The table below gathers 10 crystals that contain tungsten and gives their mean nearest-neighbour distance and maximum zone-centre phonon frequency without LO shift, all calculated with PET-OMat-S+D3(BJ) in UPET 0.3.1.

| crystal | structure | mean nearest-neighbour distance (Å) | max. phonon at Γ, no LO shift (cm⁻¹) |
|---|---|---|---|
| W3MoTe4Se4 | Pmm2 | 2.5964 | 311 |
| W2TeSe3 | Imm2 | 2.5678 | 299 |
| WMoTeSe3 | P3m1 | 2.5647 | 341 |
| W2MoSi6 | C222 | 2.5429 | 437 |
| WSe2 | P6_3/mmc | 2.5354 | 305 |
| WMo2Si6 | C222 | 2.5350 | 437 |
| WTeS | R3m | 2.5250 | 398 |
| Li2WSnO6 | R3 | 1.9509 | 844 |
| HfWO5 | I4mm | 1.8903 | 1003 |
| WGeO5 | I4mm | 1.8209 | 1029 |

At one end of the range stands W3MoTe4Se4, whose mean nearest-neighbour distance of 2.5964 Å is the largest here. At the other end is WGeO5, with 1.8209 Å. Broadly speaking, a larger mean nearest-neighbour distance goes hand in hand with a lower maximum zone-centre phonon frequency without LO shift in this table. WMoTeSe3 and WSe2 go against the tendency: WMoTeSe3 has the larger mean nearest-neighbour distance of the two (2.5647 Å against 2.5354 Å), while its maximum zone-centre phonon frequency without LO shift is higher (341 cm⁻¹ against 305 cm⁻¹).